Each of the 14 crystals that contain magnesium in the table was calculated with PBE in VASP 6.6.1, and the table gives the resulting Young's modulus, transverse speed of sound, band gap and elastic constant C44.

| crystal | structure | Young's modulus (GPa) | transverse speed of sound (km/s) | band gap (eV) | C44 (GPa) |
|---|---|---|---|---|---|
| Mg3Zn2CdTe6 | P3m1 | 39 | 1.798 | 1.1 | 12 |
| MgHgS2 | P3m1 | 46 | 1.884 | 0.8 | 15 |
| Mg3Se2S | P3m1 | 46 | 2.468 | 2.6 | 15 |
| MgHgS2 | R3m | 47 | 1.897 | 0.7 | 15 |
| Mg3In | Cu3Au type | 49 | 2.341 | 0.0 | 19 |
| MgPb2Se3 | P-3m1 | 67 | 1.940 | 0.5 | 35 |
| Mg2PbSe3 | P-3m1 | 80 | 2.362 | 1.0 | 37 |
| MgNi3C | Pm-3m | 157 | 3.034 | 0.0 | 38 |
| BaMg2P2 | P-3m1 | 91 | 3.417 | 1.1 | 42 |
| MgCdSn2O6 | R3 | 148 | 3.018 | 1.6 | 43 |
| LiMg2Hg | Heusler | 68 | 2.240 | 0.0 | 47 |
| MgSnO3 | cubic perovskite | 181 | 3.772 | 0.8 | 52 |
| Mg3SeO2 | P-3m1 | 121 | 3.445 | 0.0 | 62 |
| Mg4SnN4 | P-43m | 188 | 4.547 | 0.5 | 75 |

- In transverse speed of sound, the table spans from Mg3Zn2CdTe6, at 1.798 km/s, up to Mg4SnN4, at 4.547 km/s.
- On the whole, Young's modulus and transverse speed of sound rise together in this table: where the Young's modulus is higher, the transverse speed of sound is mostly higher too.
- The comparison of MgPb2Se3 with Mg3Se2S runs against the tendency: the Young's modulus of MgPb2Se3 is higher (67 GPa against 46 GPa), whereas its transverse speed of sound is lower (1.940 km/s against 2.468 km/s).